Each row gives density, minimum optical phonon frequency, volume per atom and formation energy for one of 10 crystals that contain selenium. The numbers were calculated with PET-OMat-S+D3(BJ), using UPET 0.3.1.

```
crystal,structure,density (g/cm³),min. optical phonon at Γ (cm⁻¹),volume per atom (Å³),formation energy (eV/atom)
In2SeS,P-3m1,5.07,19,27.868,-0.5409
Cd6SeS5,P-62m,6.08,57,20.795,-0.5594
CdPbTeSe,Pmm2,5.87,18,37.199,-0.2989
Cd5Te4Se,I-4,5.72,37,33.416,-0.3889
TiPtSnSe6,Cm,6.99,61,22.066,-0.5938
ScSb3Te3Se3,R3m,6.07,22,28.195,-0.4640
SbSeS,C2/m,5.33,28,24.167,-0.2738
Na2CaSe2,Ibam,2.82,-76,28.781,-1.3099
SnSb2Te2Se2,R3m,6.34,32,29.018,-0.2545
Cs2Cd3P2Se,P6/mmm,2.84,-100,54.316,0.1588
```

The highest minimum optical phonon frequency in the table belongs to TiPtSnSe6, at 61 cm⁻¹. The lowest belongs to Cs2Cd3P2Se, at -100 cm⁻¹. Where the density is higher, the minimum optical phonon frequency is usually higher too. The tendency does not hold for CdPbTeSe compared with SbSeS. CdPbTeSe has the higher density, 5.87 g/cm³ against 5.33 g/cm³. Its minimum optical phonon frequency of 18 cm⁻¹ is still lower than the 28 cm⁻¹ of SbSeS. The table follows the usual convention of writing imaginary phonon frequencies as negative values. A structure with such a frequency is not stable in this form.